## Calculated effective electron mass and band gap of crystals that contain oxygen

The following table covers 9 crystals that contain oxygen. The effective electron mass and band gap given there were calculated in Quantum ESPRESSO with PBEsol. The calculations used crystal structures that had previously been relaxed with PBE. The mean atomic mass is simply derived from the formula and is not a calculated result.

```
crystal,electron mass (mₑ),band gap (eV),mean atomic mass (u)
WPb2O5 (Pnma),0.8,1.7,84.8
HfWO5 (Pmn2_1),0.7,0.9,63.2
HfGeO4 (P-4m2),0.2,0.9,52.5
LaScO3 (P3m1),1.0,3.4,46.4
Y2ZrO5 (Cmcm),0.5,4.3,43.6
Na2TaNbO6 (R3),0.7,2.7,41.6
ZrO2 (P2_1/c),1.6,3.6,41.1
RbAlO2 (Pna2_1),0.4,3.6,36.1
SiGe3O8 (C2),0.5,3.6,31.2
```

There is a general tendency for the mean atomic mass to be lower where the band gap is larger. For Y2ZrO5 and ZrO2 the tendency is reversed. The band gap is 4.3 eV for Y2ZrO5 and 3.6 eV for ZrO2, while the mean atomic mass is 43.6 u and 41.1 u, so that the mean atomic mass of Y2ZrO5 is higher despite its larger band gap.